### Point defects in crystals that contain phosphorus, change in volume per atom and distance to the site's neighbours

We calculated change in volume per atom and distance to the site's neighbours for 14 point defects in crystals that contain phosphorus with PET-OMat-S, running UPET. The values follow.

| crystal | crystal structure | defect | change in volume (%) | mean distance to neighbours (Å) |
|---|---|---|---|---|
| GaBP2 | R3m | 14.3% Si, +1% biaxial strain in the (0001) plane | 0.96 | 2.322 |
| Al4As3P | Amm2 | 8.33% C | -4.01 | 2.014 |
| Al2Ga3As3P2 | Imm2 | 16.7% Fe | -0.95 | 2.353 |
| AlInSbP | R3m | 25% Ge | -3.60 | 2.591 |
| In3AsPN | P3m1 | Ge-doped, cell of 54 atoms | -0.09 | 2.611 |
| Al2InAsP2 | P3m1 | Sn-doped, cell of 24 atoms | 0.00 | 2.540 |
| NbFeP | half-Heusler | 25% Te | 5.56 | 2.500 |
| Ti2AlPt2P | R3m | Ir-doped, cell of 24 atoms | -0.33 | 2.548 |
| B6P | R-3m | Si-doped, cell of 28 atoms | 1.33 | 1.948 |
| AlGa7P6N2 | R3m | Si-doped, cell of 48 atoms | 2.24 | 2.498 |
| NbP | I4_1md | 5.56% Se | 0.53 | 2.608 |
| Fe3P | I-4 | 12.5% S | -0.03 | 2.313 |
| Al3Ga3P4N2 | Cm | 11.1% Cd | 1.18 | 2.251 |
| TaNbAsP | Pc | 12.5% O | -2.17 | 2.480 |

The table shows no clear tendency connecting distance to the site's neighbours with change in volume per atom. The distance to the site's neighbours hardly separates AlInSbP with 25% Ge (2.591 Å) from NbP with 5.56% Se (2.608 Å). Their changes in volume per atom, -3.60 % and 0.53 %, are clearly apart.